For 11 films that contain sulfur, the table gives the minimum direct gap, ionisation energy and electron affinity. These are calculated values, obtained with PBEsol in GPAW. The crystal structures were relaxed beforehand with PBE, a different method from the one used for the values here.

```
crystal,crystal structure,film,minimum direct gap (eV),ionisation energy (eV),electron affinity (eV)
PbS(001),rock salt,15.1 Å,0.8,4.46,3.7
Cd2SeS(11-20),R-3m,7.9 Å,0.2,5.27,5.1
Cd3TeSeS(010),Imm2,4.4 Å,1.6,5.46,3.9
BeCd2Se2S(010),Imm2,12.3 Å,1.3,5.52,4.2
Cd2TeS(110),–,"9 Å, S at the surface",0.9,5.57,4.7
AuPS4(100),I-4,9.8 Å,0.8,5.57,5.0
Zn3TeSeS(11-20),P3m1,8.2 Å,1.8,5.59,3.8
Zn4TeSe2S(11-20),P3m1,8.2 Å,1.9,5.63,3.8
Zn2SeS(010),Pmc2_1,20.5 Å,1.5,5.78,4.3
Zn2Cd3S5(010),Cm,4.0 Å,2.4,6.10,3.7
Zn3Be3Se2S4(010),Cm,11.2 Å,2.9,6.19,3.3
```

The ionisation energy mostly follows the minimum direct gap. Crystals whose minimum direct gap is larger generally show a higher ionisation energy. Cd3TeSeS(010) runs against this trend. Its minimum direct gap is larger than that of Cd2TeS(110) (1.6 eV against 0.9 eV), yet its ionisation energy is lower (5.46 eV against 5.57 eV). The largest minimum direct gap in the table belongs to Zn3Be3Se2S4(010), at 2.9 eV. At the other end, Cd2SeS(11-20) has the smallest minimum direct gap, at 0.2 eV. Among these crystals, 5 contain zinc. Their mean minimum direct gap is 2.1 eV, while the rest have a mean minimum direct gap of 0.9 eV.